In SIESTA, we ran revPBE calculations on 8 crystals of the Cu3Au type. The table holds the resulting volume per atom and minimum optical phonon frequency.

| crystal | volume per atom (Å³) | min. optical phonon at Γ (cm⁻¹) |
|---|---|---|
| ZrIr3 | 15.9 | 137 |
| NbIr3 | 15.2 | 132 |
| HfIr3 | 15.8 | 132 |
| LiPd3 | 15.0 | 129 |
| LuMg3 | 25.0 | 148 |
| AuPd3 | 16.3 | 109 |
| MgPd3 | 16.0 | 121 |
| Pd3Sn | 16.9 | 97 |

The volume per atom ranges from 15.0 Å³ for LiPd3 to 25.0 Å³ for LuMg3. If you sort the crystals by volume per atom, the minimum optical phonon frequency column shows no clear pattern.

With revPBE, calculated volumes tend to be slightly larger than measured ones, which makes the densities slightly too low.